Calculated with GFN1-xTB in tblite, the density and mean nearest-neighbour distance of 9 crystals that contain aluminium are listed here. Mean atomic masses come from the formulas, not from the calculations.

```
crystal             density (g/cm³)  mean atomic mass (u)  mean nearest-neighbour distance (Å)
AlGaIn2As2P2 (Pm)               4.7                  67.3                               2.4296
Al3Ga2SbAs4 (R3m)               4.5                  64.2                               2.4523
Al4GaInAs6 (P3m1)               4.5                  61.8                               2.4250
AlGa3As3P (R3m)                 4.4                  61.5                               2.4476
Al3Ga3As4P2 (P3m1)              4.0                  54.3                               2.4284
Al4Ga4As5P3 (Pm)                4.0                  53.4                               2.4084
Al4SbAs2P (P3m1)                3.8                  51.3                               2.4077
Al3GaAsP3 (R3m)                 3.0                  39.8                               2.3971
AlP (P4_2/mnm)                  2.1                  29.0                               2.3939
```

Al3Ga2SbAs4 has the largest mean nearest-neighbour distance in the table, 2.4523 Å. The smallest belongs to AlP, with 2.3939 Å. Where the mean atomic mass is higher, the mean nearest-neighbour distance is mostly larger too. The tendency fails for AlGaIn2As2P2 and Al3Ga2SbAs4: mean atomic mass 67.3 u against 64.2 u, mean nearest-neighbour distance 2.4296 Å against 2.4523 Å. The crystal with the higher mean atomic mass, AlGaIn2As2P2, has the smaller mean nearest-neighbour distance.